**The maximum gap near the Fermi level and maximum atomic spin moment of point defects in crystals that contain sulfur from calculation**

We start with 6 point defects in crystals that contain sulfur. Their maximum gap near the Fermi level and maximum atomic spin moment were calculated with r2SCAN+rVV10 in VASP 6.6.1, and the table shows the results. Keep in mind that a different method, rev-vdW-DF2, was used to relax the crystal structures before these calculations were done.

```
crystal    crystal structure                                                              defect  max. gap near the Fermi level (eV)  max. spin moment of an atom (μB)
WMo3S8                  Pmm2                    Mo-on-S antisite (site 3 of 4), cell of 24 atoms                               0.203                             1.882
W2Se3S                  P3m1                    W-on-Se antisite (site 1 of 3), cell of 24 atoms                               0.226                             1.412
PdPtSe2S2                P-1                                                              25% Br                               0.227                             0.329
SiSn2S4               P2_1/c                                          Au-doped, cell of 28 atoms                               1.128                             0.271
SnSeS                   P3m1                                                            11.1% As                               0.555                             0.202
MoSeS                  P-6m2  Sb-doped, +2% biaxial strain in the (0001) plane, cell of 24 atoms                               0.318                             0.131
```

The maximum atomic spin moment runs against the maximum gap near the Fermi level here. In most pairs of crystals, the one with the larger maximum gap near the Fermi level has the smaller maximum atomic spin moment. Look at Au-doped SiSn2S4 and Sb-doped MoSeS to see that the rule is not strict: Au-doped SiSn2S4 has a larger maximum gap near the Fermi level (1.128 eV against 0.318 eV), but a larger maximum atomic spin moment (0.271 μB against 0.131 μB). Au-doped SiSn2S4 stands out with the largest maximum gap near the Fermi level in the table (1.128 eV), while the smallest maximum gap near the Fermi level belongs to the Mo-on-S antisite in WMo3S8 (0.203 eV).